**Computed maximum shift of a host atom, defect formation energy and outward shift of the neighbours of point defects in crystals that contain phosphorus**

Here you will find calculated values of the maximum shift of a host atom, defect formation energy and outward shift of the neighbours for 9 point defects in crystals that contain phosphorus. The calculations were done with SevenNet-0 in SevenNet.

| crystal | crystal structure | defect | max. shift of a host atom (Å) | defect formation energy (eV) | mean outward shift of neighbours (Å) |
|---|---|---|---|---|---|
| GaInAsP | R3m | As-on-In antisite, cell of 28 atoms | 0.079 | 0.9 | −0.07 |
| Al2AsP | R3m | Al-on-P antisite, +4.5% biaxial strain in the (0001) plane, cell of 28 atoms | 0.191 | 2.4 | 0.17 |
| Al4GaAsP4 | Cm | Al vacancy (site 4 of 4), cell of 29 atoms | 0.355 | 3.1 | −0.28 |
| Si2P2S | Cmc2_1 | P vacancy, cell of 29 atoms | 0.384 | 1.5 | −0.30 |
| In5As3P2 | R3m | In vacancy (site 5 of 5), cell of 29 atoms | 0.411 | 2.8 | −0.24 |
| MgSnP2 | I-42d | Sn vacancy, cell of 31 atoms | 0.483 | 3.8 | −0.47 |
| Al4AsP3 | Amm2 | As vacancy, −1% biaxial strain in the (001) plane, cell of 31 atoms | 0.505 | 3.4 | −0.40 |
| Al2SbP | P-4m2 | Sb vacancy, cell of 31 atoms | 0.606 | 2.0 | −0.46 |
| NbPO5 | P4/nmm | P vacancy, cell of 27 atoms | 0.925 | 15.3 | −0.44 |

The outward shift of the neighbours ranges from −0.47 Å for the Sn vacancy in MgSnP2 to 0.17 Å for the Al-on-P antisite in Al2AsP. The outward shift of the neighbours and the maximum shift of a host atom tend to run in opposite directions here: a larger outward shift of the neighbours usually comes with a smaller maximum shift of a host atom. Compare the P vacancy in NbPO5 with the Sn vacancy in MgSnP2. Although the P vacancy in NbPO5 has the larger outward shift of the neighbours (−0.44 Å, against −0.47 Å for the Sn vacancy in MgSnP2), its maximum shift of a host atom of 0.925 Å is larger than the 0.483 Å of the Sn vacancy in MgSnP2. For the 5 crystals in the table that contain arsenic, the outward shift of the neighbours averages −0.16 Å, while the remaining crystals average −0.42 Å.

Defect energies are given for neutral defects, with atoms exchanged with the pure elements.